### A table of mean nearest-neighbour distance and density for crystals that contain strontium

For 10 crystals that contain strontium the table gives mean nearest-neighbour distance and density, each value calculated at the CHGNet 0.3.0+D3(BJ) level with the chgnet package.

| crystal | mean nearest-neighbour distance (Å) | density (g/cm³) |
|---|---|---|
| SrCl2 (fluorite) | 3.01 | 3.124 |
| SrBrF (P4/nmm) | 2.74 | 4.722 |
| Sr2ZrSnO6 (P4/mmm) | 2.23 | 5.664 |
| SrZrO3 (I4/mcm) | 2.21 | 5.348 |
| SrHfO3 (P4/mbm) | 2.18 | 7.620 |
| Sr2HfTiO6 (P4/mmm) | 2.15 | 6.346 |
| Sr2TiSnO6 (P4/mmm) | 2.13 | 5.652 |
| Sr2TiSnO6 (I4/m) | 2.10 | 5.728 |
| SrTiO3 (I4/mcm) | 2.10 | 5.081 |
| SrCaTi2O6 (Cmcm) | 2.07 | 4.569 |

SrCl2 comes out with the largest mean nearest-neighbour distance in the table, 3.01 Å, while SrCaTi2O6 has the smallest, 2.07 Å. Sorting by density leaves the mean nearest-neighbour distances scattered, so for this set there is no clear link between them.